For 11 mercury-doped crystals, the substitution energy, change in volume per atom and maximum gap near the Fermi level were calculated with r2SCAN+rVV10 in the unnamed plane-wave code and collected in the table below.

| crystal | crystal structure | defect | substitution energy (eV) | change in volume (%) | max. gap near the Fermi level (eV) |
|---|---|---|---|---|---|
| GeSb4Te6S | P-3m1 | Hg-doped, cell of 48 atoms | 0.377 | -1.135 | 0.412 |
| Bi3SbTe5Se | Cm | Hg-doped, cell of 40 atoms | 0.525 | -0.277 | 0.645 |
| Ga3InAs4 | Amm2 | Hg-doped, cell of 32 atoms | 1.500 | -0.257 | 0.230 |
| ScAl2In3N6 | P31m | Hg-doped, cell of 36 atoms | 3.759 | 0.384 | 1.128 |
| SrAlGaS4 | P4/nbm | Hg-doped, cell of 28 atoms | 4.698 | 0.510 | 2.609 |
| ZnCu2SiTe4 | I-42m | Hg-doped, cell of 32 atoms | 0.700 | 1.311 | 0.361 |
| AlGa2In3N6 | Cm | Hg-doped, cell of 36 atoms | 4.657 | 2.201 | 0.424 |
| NbAlO4 | Pbcn | Hg-doped, cell of 48 atoms | 10.132 | 2.890 | 2.428 |
| Cu3AsS4 | Pmn2_1 | Hg-doped, cell of 32 atoms | 1.201 | 3.377 | 0.475 |
| GaCuS2 | I-42d | Hg-doped, cell of 32 atoms | 2.397 | 3.712 | 0.935 |
| Cu2AgPS4 | I-42m | Hg-doped, cell of 32 atoms | 2.167 | 3.785 | 1.167 |

- Of all entries, Hg-doped NbAlO4 had the highest substitution energy, at 10.132 eV, and Hg-doped GeSb4Te6S the lowest, at 0.377 eV.
- Where the maximum gap near the Fermi level was larger, the substitution energy was mostly higher too.
- An example that did not follow was Hg-doped Bi3SbTe5Se against Hg-doped Ga3InAs4. The maximum gap near the Fermi level was 0.645 eV for Hg-doped Bi3SbTe5Se and 0.230 eV for Hg-doped Ga3InAs4, yet the substitution energy of Hg-doped Bi3SbTe5Se (0.525 eV) was lower than that of Hg-doped Ga3InAs4 (1.500 eV).
- Of the crystals in the table, 4 contain aluminium. Their mean substitution energy was 5.811 eV, against 1.267 eV for the others.

Defect energies were computed for neutral defects, with atoms exchanged with the pure elements.